# Computed minimum direct gaps for a set of crystals that contain molybdenum

Calculations with LDA in SIESTA gave the minimum direct gaps of the 8 crystals that contain molybdenum shown below. All structures had been relaxed with PBE+D3(BJ) before these calculations. The mean atomic mass is not a computed result. It follows from the chemical formula.

```
crystal     structure  minimum direct gap (eV)  mean atomic mass (u)
Mo4TeSe3S4       P3m1                      0.5                 73.05
Mo2SeS3           R3m                      1.4                 61.18
W3MoSe7S         P3m1                      1.3                102.69
Mo4Se5S3         P3m1                      1.2                 72.90
WMo3Se8          Imm2                      1.2                 91.95
WMoS4           P-6m2                      1.6                 68.01
WMoS4           P-3m1                      1.6                 68.01
MoS2              R3m                      1.8                 53.36
```

MoS2 shows the largest minimum direct gap of the set, 1.8 eV, and Mo4TeSe3S4 the smallest, 0.5 eV. A larger minimum direct gap generally goes with a lower mean atomic mass. An exception is W3MoSe7S. With a larger minimum direct gap than Mo4TeSe3S4 (1.3 eV and 0.5 eV), it has the higher mean atomic mass (102.69 u and 73.05 u). The 5 crystals that contain selenium have a mean minimum direct gap of 1.1 eV, against 1.7 eV for the others.